**Computed values of change in volume per atom and substitution energy: titanium-doped crystals that contain vanadium**

This table contains calculated change in volume per atom and substitution energy for 9 titanium-doped crystals that contain vanadium. Method: r2SCAN. Program: unnamed code.

```
crystal    crystal structure                      defect  change in volume (%)  substitution energy (eV)
TaV2             cubic Laves  Ti-doped, cell of 24 atoms                 0.876                       0.7
V3Pd                   Pm-3n  Ti-doped, cell of 32 atoms                 0.634                      -0.4
Ta3Nb2VC3               P3m1  Ti-doped, cell of 36 atoms                -0.356                      -0.3
V7Co                   Im-3m  Ti-doped, cell of 32 atoms                 0.818                       0.6
Na3VO4                 I-42m  Ti-doped, cell of 32 atoms                 1.372                       1.7
VWN2                    Pmm2  Ti-doped, cell of 32 atoms                 0.590                      -1.5
HfV2             cubic Laves  Ti-doped, cell of 24 atoms                 1.546                       0.3
VIr3              Cu3Au type  Ti-doped, cell of 32 atoms                 0.407                      -1.2
TaVC2                   R-3m  Ti-doped, cell of 28 atoms                -0.791                      -1.0
```

The largest change in volume per atom in the table belongs to Ti-doped HfV2 (1.546 %), the smallest change in volume per atom to Ti-doped TaVC2 (-0.791 %). Crystals with a higher substitution energy tend to have a larger change in volume per atom. An exception is Ti-doped TaV2: its substitution energy is higher than that of Ti-doped HfV2 (0.7 eV against 0.3 eV), but its change in volume per atom is smaller (0.876 % against 1.546 %).